# On the formation energy, volume per atom and density of crystals of four elements

The following table gives the calculated formation energy, volume per atom and density of 11 crystals of four elements. The calculations were carried out with PBEsol in VASP 6.6.1.

```
crystal      structure  formation energy (eV/atom)  volume per atom (Å³)  density (g/cm³)
YTaGe2O6         Fm-3m                       -1.98                13.958             6.08
AlGaCu6F12        R-3m                       -1.63                13.806             4.25
HfTiSi2Ge2          P2                       -0.56                15.620             7.58
ScVInC           P-6m2                       -0.49                15.048             6.14
MnCr4FeB4         P4/m                       -0.49                 8.547             7.03
Al3Ga4As3N4         Cm                       -0.48                15.094             5.03
NaAsTeSe           R3m                       -0.44                25.241             5.01
Ga4As2PN          Aem2                       -0.31                18.583             5.29
Ca3Hf3Ge2C2      P-4m2                       -0.29                19.130             7.16
In4SbP2N           R3m                        0.06                24.742             5.51
SiSnPb2Sb4         I-4                        0.13                27.377             7.95
```

The highest formation energy in the table is found for SiSnPb2Sb4 (0.13 eV/atom), and the lowest formation energy for YTaGe2O6 (-1.98 eV/atom). The formation energy tends to be higher where the volume per atom is larger. The tendency does not hold for YTaGe2O6 and MnCr4FeB4. Here YTaGe2O6 has the larger volume per atom (13.958 Å³, against 8.547 Å³ for MnCr4FeB4), but its formation energy, -1.98 eV/atom, is lower than the -0.49 eV/atom found for MnCr4FeB4.